# Maximum shift of a host atom and defect formation energy across point defects in crystals that contain bismuth

Here are the maximum shift of a host atom and defect formation energy of 13 point defects in crystals that contain bismuth, as obtained from r2SCAN+D3(BJ) calculations with VASP 6.6.1.

| crystal | crystal structure | defect | max. shift of a host atom (Å) | defect formation energy (eV) |
|---|---|---|---|---|
| Bi2SeO5 | Aem2 | Se vacancy, cell of 31 atoms | 1.17 | 6.482 |
| BiC2O3 | C2/m | O vacancy (5-fold site), cell of 35 atoms | 0.24 | 3.879 |
| BiTeI | P3m1 | Bi vacancy, cell of 26 atoms | 0.06 | 3.441 |
| BiSeI | Pnma | I vacancy, cell of 23 atoms | 0.19 | 2.457 |
| Bi2Sb2Te5Se | R3m | Bi vacancy (site 2 of 2), cell of 29 atoms | 0.36 | 2.387 |
| NaBiAsBr | R3m | As vacancy, cell of 27 atoms | 0.21 | 2.020 |
| Bi4Te3S3 | R3m | Te-on-Bi antisite (site 3 of 4), cell of 30 atoms | 0.15 | 1.870 |
| BiSe | P-3m1 | Bi vacancy (site 3 of 3), cell of 35 atoms | 0.21 | 1.762 |
| BiSb5Te9 | Cm | Sb vacancy (site 5 of 5), cell of 29 atoms | 0.31 | 1.742 |
| PbBi4Te7 | P-3m1 | Te-on-Bi antisite (site 2 of 2), cell of 36 atoms | 0.07 | 1.590 |
| BiSI | Pnma | S interstitial, cell of 25 atoms | 0.72 | 1.255 |
| BiBrO | P4/nmm | O interstitial, cell of 25 atoms | 0.78 | 0.815 |
| PdBi2 | I4/mmm | Bi vacancy, cell of 26 atoms | 0.20 | 0.205 |

The maximum shift of a host atom does not follow the defect formation energy in any clear way across these crystals. The maximum shift of a host atom ranges from 0.06 Å for the Bi vacancy in BiTeI up to 1.17 Å for the Se vacancy in Bi2SeO5.

The defects are neutral, and their energies are for atoms exchanged with the pure elements.